Computed mean nearest-neighbour distance and work function of selected films with (100) faces that contain tin

In the table, calculated values of the mean nearest-neighbour distance and work function are given for 20 films with (100) faces that contain tin. The calculations were performed with the unnamed plane-wave code at the PBEsol level.

```
crystal,crystal structure,film,mean nearest-neighbour distance (Å),work function (eV)
Si2GeSnC2(100),Imm2,7.8 Å,2.009,4.622
ThAg2SnP2O2(100),–,"8 Å, Sn at the surface",2.318,4.853
Ge2SnPb2C(100),I-4m2,8.3 Å,2.481,4.407
CoAgSn2(100),Pmn2_1,5.8 Å,2.509,4.256
AuSnAs(100),C2,13.3 Å,2.545,4.842
Cu2SnTe3(100),Imm2,8.6 Å,2.550,4.995
CuAuSn(100),I4/mmm,4.1 Å,2.588,4.330
Cu2AgSn(100),Pmn2_1,4.4 Å,2.613,4.638
TaCu4Ag2Sn(100),–,"9 Å, Ta at the surface",2.617,4.763
VReSi2Sn2(100),–,"8 Å, Sn at the surface",2.645,4.772
CuAuSn8(100),C222,12.9 Å,2.700,4.255
In8Cu3Ag3Sn4(100),–,"10 Å, Sn at the surface",2.731,4.329
WGeSn(100),C2/m,4.3 Å,2.733,4.478
CuAg2Sn(100),Pmn2_1,4.6 Å,2.733,4.538
AuSn2Sb2(100),Aea2,6.6 Å,2.736,4.273
PdPtSn8(100),C222,6.4 Å,2.740,4.140
AuSn4(100),Ccce,13.1 Å,2.777,4.288
Sn4Pb(100),I-4m2,4.7 Å,2.972,4.108
Na3Sn(100),I4/mmm,9.6 Å,3.194,2.961
InSnBi(100),–,"9 Å, In at the surface",3.209,3.995
```

Where the mean nearest-neighbour distance is larger, the work function is mostly smaller. A departure from this tendency is seen for CuAg2Sn(100) and CoAgSn2(100). Although the mean nearest-neighbour distance of CuAg2Sn(100) (2.733 Å) is larger than that of CoAgSn2(100) (2.509 Å), its work function is larger, at 4.538 eV against 4.256 eV.